# Data set: films with (11-20) faces and their electron affinity, minimum direct gap and ionisation energy

We consider 9 films with (11-20) faces. For each of them, electron affinity, minimum direct gap and ionisation energy were calculated with HSE06@PBE, using GPAW 26.7.0. The crystal structures were relaxed beforehand with PBEsol.

| crystal | crystal structure | film | electron affinity (eV) | minimum direct gap (eV) | ionisation energy (eV) |
|---|---|---|---|---|---|
| KNaF2(11-20) | R-3m | 3.5 Å | 0.952 | 6.954 | 7.906 |
| AlN(11-20) | P6_3/mmc | 13.2 Å | 2.207 | 3.209 | 5.416 |
| ZnTe(11-20) | wurtzite | 10.7 Å | 2.935 | 2.817 | 5.740 |
| AlP(11-20) | wurtzite | 7.7 Å | 3.711 | 2.625 | 6.335 |
| CdPbSeS(11-20) | R3m | 8.1 Å | 3.400 | 2.266 | 5.285 |
| GaBP2(11-20) | P3m1 | 7.0 Å | 3.883 | 1.891 | 5.566 |
| AlInAs2(11-20) | R3m | 10.4 Å | 4.036 | 1.686 | 5.441 |
| In2AsP(11-20) | R3m | 6.3 Å | 4.372 | 1.385 | 5.370 |
| SnPbTeSe(11-20) | R3m | 6.6 Å | 3.910 | 0.936 | 4.598 |

Next we compare the minimum direct gap with the ionisation energy. Crystals with a larger minimum direct gap mostly have a higher ionisation energy as well. An example against the trend is AlN(11-20) compared with AlP(11-20). With 3.209 eV against 2.625 eV, AlN(11-20) has the larger minimum direct gap. Its ionisation energy, however, is lower: 5.416 eV against 6.335 eV. The ionisation energy ranges from 4.598 eV for SnPbTeSe(11-20) to 7.906 eV for KNaF2(11-20). So KNaF2(11-20) has the highest value, and SnPbTeSe(11-20) has the lowest.